## Point defects in crystals that contain selenium: calculated maximum gap near the Fermi level and change in volume per atom

The table below lists the maximum gap near the Fermi level and change in volume per atom of 10 point defects in crystals that contain selenium, calculated with LDA in SIESTA 5.4.2.

```
crystal     crystal structure                      defect  max. gap near the Fermi level (eV)  change in volume (%)
BiSbTeSe2                 R3m                    14.3% As                               0.227                  -1.5
Zn3TeSeS                 P3m1   P-doped, cell of 24 atoms                               0.811                  -1.4
InSe                 P6_3/mmc                      25% Pb                               0.285                  -1.4
MgPbSeS                   R3m                      25% Cl                               0.291                  -1.0
W4Te3Se5                   Cm                       10% P                               0.456                  -0.7
W2SeS3                   P3m1                     8.33% P                               0.317                  -0.5
Ga4TeSe2S                P3m1   I-doped, cell of 32 atoms                               0.535                  -0.5
WMoSe2S2                P-6m2  Nb-doped, cell of 24 atoms                               0.570                   0.6
Zn3HgSe2S2               Amm2                    12.5% Sb                               0.579                   2.1
WMoTeSe3                 P3m1  Sb-doped, cell of 24 atoms                               0.201                   4.2
```

Across these crystals, change in volume per atom shows no clear dependence on maximum gap near the Fermi level. Change in volume per atom ranges from -1.5 % for BiSbTeSe2 with 14.3% As up to 4.2 % for Sb-doped WMoTeSe3.